Calculated density and maximum zone-centre phonon frequency without LO shift for crystals that contain tungsten

This table contains calculated values of the density and maximum zone-centre phonon frequency without LO shift for 15 crystals that contain tungsten. The calculations were made with rev-vdW-DF2 in CP2K 2026.2. The mean atomic mass column follows directly from the formula, not from the calculations.

```json
[
  {"crystal": "WS3", "structure": "P4/nmm", "density (g/cm³)": 4.027, "max. phonon at Γ, no LO shift (cm⁻¹)": 531.53, "mean atomic mass (u)": 70.0},
  {"crystal": "WSnS4", "structure": "P2/m", "density (g/cm³)": 5.567, "max. phonon at Γ, no LO shift (cm⁻¹)": 357.21, "mean atomic mass (u)": 71.8},
  {"crystal": "WMoSe2S2", "structure": "P3m1", "density (g/cm³)": 7.194, "max. phonon at Γ, no LO shift (cm⁻¹)": 433.19, "mean atomic mass (u)": 83.6},
  {"crystal": "TaWS4", "structure": "P-6m2", "density (g/cm³)": 7.279, "max. phonon at Γ, no LO shift (cm⁻¹)": 412.14, "mean atomic mass (u)": 82.2},
  {"crystal": "WMo3Te8", "structure": "Imm2", "density (g/cm³)": 7.787, "max. phonon at Γ, no LO shift (cm⁻¹)": 278.01, "mean atomic mass (u)": 124.4},
  {"crystal": "WSeS", "structure": "P6_3mc", "density (g/cm³)": 8.404, "max. phonon at Γ, no LO shift (cm⁻¹)": 409.54, "mean atomic mass (u)": 98.3},
  {"crystal": "W3MoTe8", "structure": "Imm2", "density (g/cm³)": 8.698, "max. phonon at Γ, no LO shift (cm⁻¹)": 270.15, "mean atomic mass (u)": 139.0},
  {"crystal": "TaWTe4", "structure": "P-6m2", "density (g/cm³)": 8.877, "max. phonon at Γ, no LO shift (cm⁻¹)": 226.06, "mean atomic mass (u)": 145.9},
  {"crystal": "PtWTe4", "structure": "P2/m", "density (g/cm³)": 8.980, "max. phonon at Γ, no LO shift (cm⁻¹)": 180.26, "mean atomic mass (u)": 148.2},
  {"crystal": "WTeSe", "structure": "P-6m2", "density (g/cm³)": 9.131, "max. phonon at Γ, no LO shift (cm⁻¹)": 285.21, "mean atomic mass (u)": 130.1},
  {"crystal": "WAs2", "structure": "I4/mcm", "density (g/cm³)": 10.757, "max. phonon at Γ, no LO shift (cm⁻¹)": 245.79, "mean atomic mass (u)": 111.2},
  {"crystal": "TiW", "structure": "P2_1/m", "density (g/cm³)": 12.001, "max. phonon at Γ, no LO shift (cm⁻¹)": 256.85, "mean atomic mass (u)": 115.9},
  {"crystal": "WP", "structure": "I4_1md", "density (g/cm³)": 12.221, "max. phonon at Γ, no LO shift (cm⁻¹)": 446.40, "mean atomic mass (u)": 107.4},
  {"crystal": "WN", "structure": "WC type", "density (g/cm³)": 16.117, "max. phonon at Γ, no LO shift (cm⁻¹)": 471.15, "mean atomic mass (u)": 98.9},
  {"crystal": "TaW2Mo", "structure": "F-43m", "density (g/cm³)": 16.494, "max. phonon at Γ, no LO shift (cm⁻¹)": 227.81, "mean atomic mass (u)": 161.1}
]
```

WS3 has the highest maximum zone-centre phonon frequency without LO shift of the table, 531.53 cm⁻¹, and PtWTe4 the lowest, 180.26 cm⁻¹. The mean atomic mass mostly decreases as the maximum zone-centre phonon frequency without LO shift increases. WP does not follow this tendency. Compared with WSnS4, it has the higher maximum zone-centre phonon frequency without LO shift (446.40 cm⁻¹ against 357.21 cm⁻¹), but the higher mean atomic mass (107.4 u against 71.8 u). In addition, WTeSe deviates from the tendency when compared with WAs2. Its maximum zone-centre phonon frequency without LO shift is higher (285.21 cm⁻¹ compared with 245.79 cm⁻¹), whereas its mean atomic mass is higher than that of WAs2 (130.1 u compared with 111.2 u). Crystals that contain sulfur, 5 in number, have a mean maximum zone-centre phonon frequency without LO shift of 428.72 cm⁻¹. For the others the mean is 288.77 cm⁻¹.